# Results for crystals that contain aluminium: Young's modulus, formation energy and bulk modulus

Below are the Young's modulus, formation energy and bulk modulus of 13 crystals that contain aluminium. They were calculated, not measured. The method was PET-OMat-S, and the program was UPET. Mean atomic masses come from the formulas alone. No calculation was needed for them.

| crystal | structure | mean atomic mass (u) | Young's modulus (GPa) | formation energy (eV/atom) | bulk modulus (GPa) |
|---|---|---|---|---|---|
| AlInBSb3 | Cc | 86.32 | 74.6 | 0.159 | 53.47 |
| AlFe4Pd2Bi | R3m | 84.02 | 90.5 | -0.005 | 109.69 |
| SrAl2Ag | P4/mmm | 62.36 | 60.0 | -0.076 | 46.63 |
| NbAl12 | Im-3 | 32.05 | 93.4 | -0.094 | 80.02 |
| Mn6AlAgC2 | P4/mmm | 48.85 | 188.6 | -0.098 | 139.59 |
| Al2In2SbAs3 | Pm | 78.77 | 73.3 | -0.274 | 52.50 |
| ScVAlAs | Pm | 49.45 | 120.2 | -0.378 | 97.03 |
| Al8CoCuRu2 | P4/mmm | 45.04 | 172.9 | -0.396 | 114.29 |
| TiAl2Co | Pmn2_1 | 40.19 | 114.9 | -0.398 | 127.01 |
| Al4Ni3Ag | Cmmm | 48.98 | 154.1 | -0.490 | 140.93 |
| Ti4Ta2CrAlC4 | P-6m2 | 56.70 | 287.9 | -0.628 | 199.81 |
| Al6Pt3Rh | P3m1 | 85.00 | 176.5 | -0.963 | 148.71 |
| ZrZnAl2N4 | Pm | 33.32 | 190.7 | -1.107 | 157.99 |

Sorted by Young's modulus, the table starts with SrAl2Ag at 60.0 GPa. It ends with Ti4Ta2CrAlC4 at 287.9 GPa. Crystals with a higher bulk modulus mostly have a higher Young's modulus as well. AlFe4Pd2Bi does not fit this pattern when set beside NbAl12. Its bulk modulus is higher, 109.69 GPa against 80.02 GPa. Its Young's modulus is lower, 90.5 GPa against 93.4 GPa.